## Data memo: density of states near the Fermi level and distance to the site's neighbours of nitrogen-doped crystals

Calculations with r2SCAN in the unnamed code gave the density of states near the Fermi level and distance to the site's neighbours shown below for 10 nitrogen-doped crystals.

```
crystal      crystal structure                            defect  DOS within 0.4 eV of the Fermi level (states/eV per atom)  mean distance to neighbours (Å)
ZrTa5C6                  P-3m1         N-doped, cell of 48 atoms                                                      0.286                           2.2845
In2CO                      R3m         N-doped, cell of 28 atoms                                                      0.161                           2.1900
Si2GeC                    P3m1         N-doped, cell of 48 atoms                                                      0.138                           2.0732
HfTaNb2S8                    –  N-doped, sheet, cell of 36 atoms                                                      0.300                           2.0132
Ba3TiTa2O9               P-3m1         N-doped, cell of 45 atoms                                                      0.234                           1.9804
RuO2                      Pa-3         N-doped, cell of 48 atoms                                                      0.537                           1.9203
ZnCuO2                    P3m1         N-doped, cell of 36 atoms                                                      0.746                           1.9198
CaIrO3                    Cmcm         N-doped, cell of 30 atoms                                                      0.299                           1.9070
Si3Ge3Sn2C2                 Cm         N-doped, cell of 30 atoms                                                      0.122                           1.8079
ThB2C                     R-3m         N-doped, cell of 24 atoms                                                      0.284                           1.4641
```

In this table, the density of states near the Fermi level and the distance to the site's neighbours show no clear relation. For the 3 crystals that contain tantalum, the mean distance to the site's neighbours is 2.0927 Å, compared with 1.8975 Å for the others. The distance to the site's neighbours is largest for N-doped ZrTa5C6, at 2.2845 Å, and smallest for N-doped ThB2C, at 1.4641 Å.